Lattice parameter b and lattice parameter a of crystals of space group Immm that contain carbon

Calculated values of the lattice parameter b and lattice parameter a for 9 crystals of space group Immm that contain carbon are collected in the table. The calculations used PBE in Quantum ESPRESSO.

| crystal | b (Å) | a (Å) |
|---|---|---|
| Ta2NbV2C5 | 4.3805 | 3.093 |
| Ta2VC3 | 4.3940 | 3.104 |
| Nb3CN2 | 4.4264 | 3.131 |
| Nb5C2N3 | 4.4267 | 3.140 |
| TaNb2C3 | 4.4818 | 3.166 |
| Zr2TiC3 | 4.6074 | 3.249 |
| Zr2HfCN2 | 4.6089 | 3.264 |
| Zr3C2N | 4.6652 | 3.305 |
| LiC | 4.8283 | 3.626 |

If the table is sorted by lattice parameter a, the lattice parameter b column ends up sorted as well, in the same direction.